This table collects rSCAN results for the density of states near the Fermi level and Fermi velocity of 8 crystals of two elements. I performed the calculations with GPAW 26.7.0. Before these calculations, I relaxed the crystal structures with a different method, r2SCAN.

\begin{tabular}{lrrr}
\hline
crystal & structure & DOS within 0.2 eV of the Fermi level (states/eV per atom) & mean Fermi velocity (×10⁵ m/s) \\
\hline
Mg2Cu & antifluorite & 0.4 & 9.945 \\
LuH2 & fluorite & 0.2 & 7.676 \\
AlNi & CsCl type & 0.4 & 7.650 \\
YHg & R-3m & 0.7 & 5.913 \\
LiIn & Fd-3m & 0.2 & 5.799 \\
NbAg & P4/mmm & 1.0 & 5.148 \\
NbPt & CsCl type & 1.5 & 4.521 \\
NbPt & Pmma & 0.8 & 4.391 \\
\hline
\end{tabular}

A higher Fermi velocity mostly goes along with a lower density of states near the Fermi level in this set. An exception is found for Mg2Cu and LiIn: the Fermi velocity of Mg2Cu is higher (9.945 ×10⁵ m/s against 5.799 ×10⁵ m/s), yet its density of states near the Fermi level is higher (0.4 states/eV per atom against 0.2 states/eV per atom). The 3 crystals that contain niobium have a mean density of states near the Fermi level of 1.1 states/eV per atom, against 0.4 states/eV per atom for the rest.